**Crystals that contain platinum: density and volume per atom**

The table lists 8 crystals that contain platinum with their density and volume per atom. All values were calculated with SevenNet-0 in SevenNet.

\begin{tabular}{lrrr}
\hline
crystal & structure & density (g/cm³) & volume per atom (Å³) \\
\hline
Al6CuPt2 & I4/mmm & 6.678 & 17.0 \\
Pt4Si3Ge & P2\_1/m & 12.279 & 15.8 \\
Pt6RhIr & P-6m2 & 19.751 & 15.4 \\
Al2CuPt & Cm & 9.061 & 14.3 \\
PtPbF6 & R-3m & 7.514 & 14.3 \\
NiPtSi & I-4m2 & 10.956 & 14.2 \\
NiPtMo & Imm2 & 13.929 & 13.9 \\
Ni2PtIrSi4 & Pm & 9.408 & 13.6 \\
\hline
\end{tabular}

In this table, the density and the volume per atom show no clear relation. The density of a crystal follows from two numbers. One is the mean atomic mass in u. The other is the volume per atom in Å³. Their ratio, times 1.6605, is the density in g/cm³. The density ranges from 6.678 g/cm³ for Al6CuPt2 to 19.751 g/cm³ for Pt6RhIr.